The following 9 crystals of two elements are listed with their c-axis product of resistivity and mean free path, volume per atom, c-axis phonon-limited resistivity at 300 K and c-axis Drude plasma energy, as calculated with r2SCAN in the unnamed program.

```
crystal          c-axis product of resistivity and mean free path (×10⁻¹⁶ Ω m²)  volume per atom (Å³)  c-axis phonon-limited resistivity at 300 K (μΩ cm)  c-axis Drude plasma energy (eV)
OsO2 (rutile)                                                            20.057                10.609                                               23.19                              3.2
TaNi3 (I4/mmm)                                                           14.789                12.005                                               11.65                              4.0
HfH2 (I4/mmm)                                                            18.545                 8.615                                               13.31                              4.1
MoB2 (I4_1/amd)                                                          10.226                 8.670                                               55.96                              5.4
AgPd (WC type)                                                           13.104                15.984                                                2.88                              6.1
GaAg (WC type)                                                           10.580                16.987                                               11.69                              7.8
W2Mo (P-3m1)                                                              7.660                15.822                                                5.18                              7.9
WMo2 (I4/mmm)                                                             6.702                15.723                                                5.83                              8.1
Nb2Mo (P-3m1)                                                             5.415                17.091                                                9.09                              8.2
```

On the whole, the volume per atom and the c-axis Drude plasma energy rise together: where the volume per atom is larger, the c-axis Drude plasma energy is mostly higher too. The trend does not hold everywhere. Compared with HfH2, OsO2 has a larger volume per atom (10.609 Å³ against 8.615 Å³), but its c-axis Drude plasma energy is lower (3.2 eV against 4.1 eV).

Of the crystals in the table, Nb2Mo has the largest volume per atom at 17.091 Å³, and HfH2 has the smallest, at 8.615 Å³. A similar volume per atom does not guarantee a similar c-axis Drude plasma energy. AgPd (15.984 Å³) and WMo2 (15.723 Å³) are close in volume per atom, yet their c-axis Drude plasma energy is 6.1 eV and 8.1 eV.